**Crystals of space group Pm-3m that contain sulfur: density, Debye temperature, shear modulus and lattice parameter a**

For 14 crystals of space group Pm-3m that contain sulfur I ran MACE-MPA-0 calculations in MACE. The table shows the resulting density, Debye temperature, shear modulus and lattice parameter a.

\begin{tabular}{lrrrr}
\hline
crystal & density (g/cm³) & elastic Debye temperature (K) & shear modulus (GPa) & a (Å) \\
\hline
Lu3ScS4 & 7.5 & 317.80 & 49 & 5.36 \\
Mg4Se3S & 3.8 & 411.58 & 44 & 5.44 \\
Yb4S3O & 8.2 & 247.83 & 34 & 5.46 \\
Cd4SeS3 & 6.0 & 267.96 & 30 & 5.57 \\
Ge4TeS3 & 4.8 & 314.65 & 34 & 5.61 \\
Cd3PbS4 & 6.3 & 254.33 & 29 & 5.63 \\
Li8SeS3 & 2.0 & 505.67 & 30 & 5.81 \\
MgPb3S4 & 6.3 & 226.85 & 25 & 5.88 \\
CdPb3S4 & 6.9 & 210.70 & 24 & 5.91 \\
Li8Se3S & 2.5 & 415.15 & 28 & 5.97 \\
Pb4SeS3 & 7.4 & 195.79 & 24 & 6.08 \\
Sr4SeS3 & 3.8 & 307.13 & 31 & 6.13 \\
Pb4Se3S & 7.7 & 182.71 & 22 & 6.18 \\
Pb4TeS3 & 7.4 & 186.78 & 22 & 6.19 \\
\hline
\end{tabular}

The 6 crystals that contain lead have a mean shear modulus of 24 GPa, the others one of 35 GPa. As a rough trend, the entries with a larger lattice parameter a have a lower shear modulus. One case that doesn't fit is Sr4SeS3 compared with MgPb3S4. The lattice parameter a of Sr4SeS3 is 6.13 Å and that of MgPb3S4 is 5.88 Å, but the shear modulus of Sr4SeS3 (31 GPa) is higher than the 25 GPa of MgPb3S4.